Here are the calculated band gap and maximum atomic spin moment of 8 crystals of space group R-3m that contain oxygen. Method: PBEsol, run in SIESTA 5.4.2. The structures were relaxed beforehand with PBE.

| crystal | band gap (eV) | max. spin moment of an atom (μB) |
|---|---|---|
| Li2MgMn3O8 | 0.853 | 2.74 |
| ZnNiO2 | 0.515 | 1.54 |
| CrAuO2 | 0.492 | 2.83 |
| CrAgO2 | 0.277 | 2.81 |
| Li4MnCo3O8 | 0.000 | 2.29 |
| FeO | 0.000 | 3.44 |
| CdNiO2 | 0.000 | 1.53 |
| NiCu5O8 | 0.000 | 0.00 |

The band gap and the maximum atomic spin moment show no clear relation in this table. With PBEsol, band gaps usually come out smaller than measured.